The maximum gap near the Fermi level and substitution energy of 10 point defects in crystals that contain strontium were calculated with PBEsol in VASP 6.6.1 and are tabulated below.

```
crystal      crystal structure                                                                defect  max. gap near the Fermi level (eV)  substitution energy (eV)
SrCdPI                    Pmm2                                            Hg-doped, cell of 32 atoms                                0.99                     0.044
BaSrNiWO6                F-43m                                            La-doped, cell of 40 atoms                                0.79                    −1.190
Sr2ZrTiO6                 I4/m                                            Ca-doped, cell of 30 atoms                                2.75                     0.262
SrMgSe2                   R-3m  Ag-doped, −1.5% biaxial strain in the (0001) plane, cell of 28 atoms                                1.97                     4.490
Sr2Ca2SiGe              Pmn2_1                                            Sc-doped, cell of 24 atoms                                0.35                     0.302
Sr2Ca2BiSbO               I4mm                                            As-doped, cell of 35 atoms                                0.71                    −0.483
NaSrAs                   P-62m                                            Te-doped, cell of 27 atoms                                0.71                     0.241
Sr2BBrN2                  R-3m                                             O-doped, cell of 24 atoms                                2.39                     2.080
BaSrCa2Sn2              Pmn2_1                                             Y-doped, cell of 24 atoms                                0.29                     0.393
SrTiO3                  I4/mcm                                            Ni-doped, cell of 40 atoms                                0.57                     8.100
```

Substitution energy and maximum gap near the Fermi level are not clearly related in these crystals. Crystals that contain calcium, 3 in number, average a maximum gap near the Fermi level of 0.45 eV, the others 1.45 eV. Among these crystals the maximum gap near the Fermi level is largest for Ca-doped Sr2ZrTiO6 (2.75 eV) and smallest for Y-doped BaSrCa2Sn2 (0.29 eV).

The energies refer to neutral defects and to the exchange of atoms with the pure elements.